Calculated minimum direct gaps for crystals of space group R3m that contain sulfur

Below are the calculated minimum direct gaps of 12 crystals of space group R3m that contain sulfur. The calculations used LAK as implemented in VASP. The geometries of the crystals come from an earlier relaxation with PBEsol. The mean atomic mass is not a result of the calculations, but follows directly from the chemical formula.

```json
[
  {"crystal": "Mg2SeS", "minimum direct gap (eV)": 3.8, "mean atomic mass (u)": 40},
  {"crystal": "Mg5SeS4", "minimum direct gap (eV)": 3.8, "mean atomic mass (u)": 33},
  {"crystal": "Mg2Zn3SeS4", "minimum direct gap (eV)": 2.8, "mean atomic mass (u)": 45},
  {"crystal": "Zn5SeS4", "minimum direct gap (eV)": 2.7, "mean atomic mass (u)": 53},
  {"crystal": "Zn4CdS5", "minimum direct gap (eV)": 2.6, "mean atomic mass (u)": 53},
  {"crystal": "ScAgS2", "minimum direct gap (eV)": 2.6, "mean atomic mass (u)": 54},
  {"crystal": "Zn4Se3S", "minimum direct gap (eV)": 2.5, "mean atomic mass (u)": 66},
  {"crystal": "Zn4SnSe2S3", "minimum direct gap (eV)": 1.1, "mean atomic mass (u)": 63},
  {"crystal": "Zn3Hg2SeS4", "minimum direct gap (eV)": 1.1, "mean atomic mass (u)": 80},
  {"crystal": "Zn2TeS", "minimum direct gap (eV)": 1.0, "mean atomic mass (u)": 73},
  {"crystal": "Cd5Te2SeS2", "minimum direct gap (eV)": 0.7, "mean atomic mass (u)": 96},
  {"crystal": "Cd4TeSeS2", "minimum direct gap (eV)": 0.6, "mean atomic mass (u)": 90}
]
```

Among the 3 crystals that contain magnesium, the minimum direct gap averages 3.5 eV. For the remaining crystals, the average is 1.7 eV. In most pairs of crystals, the one with the larger minimum direct gap has the lower mean atomic mass. The tendency does not hold for Zn4Se3S and Zn4SnSe2S3. Although the minimum direct gap of Zn4Se3S is larger (2.5 eV compared with 1.1 eV), its mean atomic mass of 66 u is higher than the 63 u of Zn4SnSe2S3. Whether every crystal considered here can be made is not something these calculations can establish, and some exist only on paper.